### Computed minimum direct gap, shear modulus and mean nearest-neighbour distance of selected crystals of two elements

Using r2SCAN+D3(BJ) as implemented in the unnamed plane-wave code, the minimum direct gap, shear modulus and mean nearest-neighbour distance of 18 crystals of two elements were calculated. The results are shown below.

| crystal | minimum direct gap (eV) | shear modulus (GPa) | mean nearest-neighbour distance (Å) |
|---|---|---|---|
| Se2C (rutile) | 2.500 | 2 | 1.690 |
| CO2 (rutile) | 7.740 | 5 | 1.160 |
| CdSe (wurtzite) | 1.143 | 14 | 2.641 |
| Bi2Te3 (R3m) | 0.591 | 16 | 3.094 |
| GeS2 (P4_2/nmc) | 1.772 | 19 | 2.235 |
| GaSe (P-6m2) | 1.463 | 20 | 2.443 |
| SiS2 (P4_2/nmc) | 2.328 | 23 | 2.147 |
| ZrSe2 (CdI2 type) | 1.341 | 24 | 2.688 |
| SiSe2 (CdI2 type) | 1.476 | 28 | 2.460 |
| InP (zinc blende) | 1.107 | 34 | 2.546 |
| ZrSe2 (Pca2_1) | 1.096 | 37 | 2.646 |
| WSe2 (P6_3/mmc) | 1.613 | 39 | 2.528 |
| SiO2 (CdI2 type) | 7.583 | 66 | 1.785 |
| Lu2O3 (R-3) | 4.324 | 77 | 2.169 |
| GaN (wurtzite) | 2.412 | 115 | 1.940 |
| TiO2 (rutile) | 2.228 | 120 | 1.945 |
| Al2O3 (R-3) | 7.021 | 144 | 1.841 |
| ScN (rock salt) | 1.270 | 174 | 2.240 |

The shear modulus ranges from 2 GPa for Se2C to 174 GPa for ScN. No clear connection between the minimum direct gap and the shear modulus can be seen among these crystals.